### The effective hole mass and band gap of crystals that contain cadmium from calculation

The following table gives 17 crystals that contain cadmium together with their effective hole mass and band gap, as obtained from PBEsol calculations run in VASP 6.6.1. Unlike the other columns, the mean atomic mass needs no calculation of this kind, since it is fixed by the formula. Band gaps calculated with PBEsol are usually smaller than measured ones.

```
crystal,structure,hole mass (mₑ),mean atomic mass (u),band gap (eV)
La2MnCdO6,R-3,2.8,54,1.834
MgZnCdS3,C222_1,0.5,50,2.007
Mg3CdSe4,Cm,0.4,63,1.891
Mg2Cd4Se3S3,P3m1,0.4,69,1.077
Mg4Zn2CdHgS8,Cm,0.4,50,1.562
MgCd2Se2S,P2_1,0.4,73,1.391
SrCdBiF,P4/nmm,0.3,107,0.396
Cd3Cu2P10,R3m,0.3,52,0.850
ZnCdSiTe4,Aem2,0.3,102,1.365
MgBeCd2Te4,P3m1,0.3,96,1.218
Cd2Ag4GeSnS8,Pm,0.2,69,0.362
ZnCd2HgS4,Pc,0.2,77,0.664
ZnCd3Se4,P3m1,0.2,90,0.553
In2CdTe4,I-4,0.2,122,0.781
Cd4TeSe2S,P-42m,0.2,96,0.433
ZnCd4Te5,Cm,0.2,115,0.706
Mg2Cd4HgSe7,R3m,0.1,89,0.309
```

The band gap is largest for MgZnCdS3 (2.007 eV) and smallest for Mg2Cd4HgSe7 (0.309 eV). A larger band gap and a larger effective hole mass tend to go together in these crystals, even if not every crystal fits the pattern. Look at In2CdTe4 and SrCdBiF to see that the rule is not strict: In2CdTe4 has a larger band gap (0.781 eV against 0.396 eV), but a smaller effective hole mass (0.2 mₑ against 0.3 mₑ).